## Crystals of four elements compared by volume per atom and density

The table below gives the calculated volume per atom and density of 12 crystals of four elements, obtained with r2SCAN in GPAW 26.7.0. The mean atomic mass column is derived from the formula and is not a result of the runs.

| crystal | structure | mean atomic mass (u) | volume per atom (Å³) | density (g/cm³) |
|---|---|---|---|---|
| BeCdSn2As4 | I-42m | 82.3 | 24.97 | 5.474 |
| GePbTeSe | P4/mmm | 121.6 | 28.84 | 7.002 |
| TaNbCN | Pmm2 | 75.0 | 11.13 | 11.186 |
| Ti4AlPbC2 | P-6m2 | 56.2 | 14.70 | 6.351 |
| ZnAu2GeTe4 | I-4 | 130.3 | 29.77 | 7.267 |
| ZnSnTeSe | Pm | 97.7 | 30.33 | 5.347 |
| ZrTiSiGe | Pm | 60.0 | 16.79 | 5.930 |
| Rb6SbPTe8 | Amm2 | 105.4 | 43.02 | 4.069 |
| LiMgHgPd | F-43m | 84.6 | 16.97 | 8.275 |
| TaAlCN | P3m1 | 58.5 | 12.52 | 7.759 |
| Si8GeSnC6 | Pm | 30.5 | 12.82 | 3.952 |
| Na4MnSN2 | P4/mmm | 25.9 | 15.21 | 2.824 |

Of these crystals, Rb6SbPTe8 has the largest volume per atom, at 43.02 Å³, whilst TaNbCN has the smallest volume per atom, at 11.13 Å³. In most cases a crystal with a higher mean atomic mass also has a larger volume per atom.

One exception is TaNbCN, whose mean atomic mass of 75.0 u is higher than the 25.9 u of Na4MnSN2, whilst its volume per atom, 11.13 Å³, is smaller than 15.21 Å³. Splitting the table, the 4 crystals that contain tellurium give a mean volume per atom of 32.99 Å³, the remainder 15.64 Å³.